The table lists 7 crystals of space group P2_1 with their mean nearest-neighbour distance, lattice parameter c and lattice parameter b. We calculated these values with optB88-vdW, using SIESTA 5.4.2.

| crystal | mean nearest-neighbour distance (Å) | c (Å) | b (Å) |
|---|---|---|---|
| NiPdPt2Ge4 | 2.48 | 7.384 | 6.17 |
| Co4Si3Ge | 2.30 | 6.194 | 5.99 |
| Pt4Si3Ge | 2.45 | 7.389 | 6.06 |
| Ni4Si3Ge | 2.31 | 6.883 | 5.71 |
| Pd4Si3Ge | 2.48 | 6.880 | 6.34 |
| Pd2Bi2TeSe | 2.77 | 6.726 | 6.73 |
| H5C7 | 1.17 | 9.253 | 5.80 |

In most cases, the crystals with a larger lattice parameter b also have a larger mean nearest-neighbour distance. Co4Si3Ge and Ni4Si3Ge run against this trend. Co4Si3Ge has the larger lattice parameter b (5.99 Å against 5.71 Å). Yet its mean nearest-neighbour distance is smaller (2.30 Å against 2.31 Å).